**Change in volume per atom, distance to the site's neighbours and density of states near the Fermi level of point defects in crystals that contain mercury from calculation**

Here you find 14 point defects in crystals that contain mercury with their change in volume per atom, distance to the site's neighbours and density of states near the Fermi level, each calculated with PBEsol in Quantum ESPRESSO.

```
crystal    crystal structure                                           defect  change in volume (%)  mean distance to neighbours (Å)  DOS within 0.4 eV of the Fermi level (states/eV per atom)
HgGeN2                  P3m1                                           25% Li                 −5.29                            2.032                                                      0.238
Ba2CuHgO4             P4/mmm                        Y-doped, cell of 32 atoms                 −2.84                            2.453                                                      0.165
AgAuHg2                 Pmm2  25% Pd, −1.5% biaxial strain in the (001) plane                 −1.63                            2.942                                                      0.317
Na2HgSn                F-43m                       Au-doped, cell of 32 atoms                 −1.61                            3.030                                                      0.166
Rb2Hg7                 P-3m1                                         16.7% Ba                 −1.57                            3.842                                                      0.383
Hg                    P6/mmm                       Mg-doped, cell of 27 atoms                 −1.46                            3.154                                                      0.273
LiHg               CsCl type                       Ag-doped, cell of 32 atoms                 −1.05                            2.794                                                      0.297
InHgPt                  P3m1                       Cd-doped, cell of 36 atoms                 −0.05                            2.817                                                      0.385
LaHg                  P4/mmm    25% Cd, +3% biaxial strain in the (001) plane                  0.39                            3.568                                                      1.106
CaHg               CsCl type                       In-doped, cell of 32 atoms                  0.44                            3.260                                                      0.579
HgPtSn          half-Heusler                       Ga-doped, cell of 24 atoms                  0.94                            2.820                                                      0.388
SrHg2Si2                Imm2  25% Al, −1.2% biaxial strain in the (001) plane                  1.30                            2.617                                                      0.313
Hg2TeS                   R3m                       Sb-doped, cell of 28 atoms                  1.49                            2.712                                                      0.240
Mg2ZnHgO4               Pmmm    25% Sb, +1% biaxial strain in the (100) plane                  5.72                            2.387                                                      0.099
```

The density of states near the Fermi level is highest for LaHg with 25% Cd, at 1.106 states/eV per atom, and lowest for Mg2ZnHgO4 with 25% Sb, at 0.099 states/eV per atom. You can see a tendency for the density of states near the Fermi level to be higher where the distance to the site's neighbours is larger.

Au-doped Na2HgSn does not fit this tendency: its distance to the site's neighbours is larger than that of SrHg2Si2 with 25% Al (3.030 Å against 2.617 Å), yet its density of states near the Fermi level is lower, 0.166 states/eV per atom against 0.313 states/eV per atom. Compare Mg-doped Hg and Cd-doped InHgPt as well. Of the two, Mg-doped Hg shows the larger distance to the site's neighbours, 3.154 Å against 2.817 Å, and still its density of states near the Fermi level of 0.273 states/eV per atom is lower than the 0.385 states/eV per atom of Cd-doped InHgPt.